Table of formation energy, volume per atom and density of states near the Fermi level for crystals that contain gallium

VASP 6.6.1 was used to calculate formation energy, volume per atom and density of states near the Fermi level at the PBE level for 9 crystals that contain gallium, and the table reports the values obtained. Calculations of this kind do not show whether all of these crystals can be made. Some of them exist only on paper.

| crystal | structure | formation energy (eV/atom) | volume per atom (Å³) | DOS within 0.2 eV of the Fermi level (states/eV per atom) |
|---|---|---|---|---|
| Ga2SbAsN2 | I-4m2 | 0.27 | 17.81 | 0.294 |
| GaCu3 | Cu3Au type | −0.09 | 12.71 | 0.302 |
| MgGa6Pd | P4/mmm | −0.19 | 18.95 | 0.308 |
| GaAuTe2 | P3m1 | −0.17 | 32.06 | 0.316 |
| ZnGaAgAs2 | P2/m | 0.11 | 20.31 | 0.341 |
| LuGa3Te4 | I422 | −0.38 | 26.77 | 0.354 |
| Ga2Ni3Sb2 | C2/m | −0.24 | 17.28 | 0.468 |
| Ga3Sb2P | I4/mmm | 0.08 | 22.40 | 0.480 |
| Mn3GaFe3Ge | P4mm | −0.08 | 12.12 | 0.702 |

The values of formation energy and volume per atom in the table are not related in a clear way. Of all entries, GaAuTe2 has the largest volume per atom, 32.06 Å³, and Mn3GaFe3Ge the smallest, 12.12 Å³.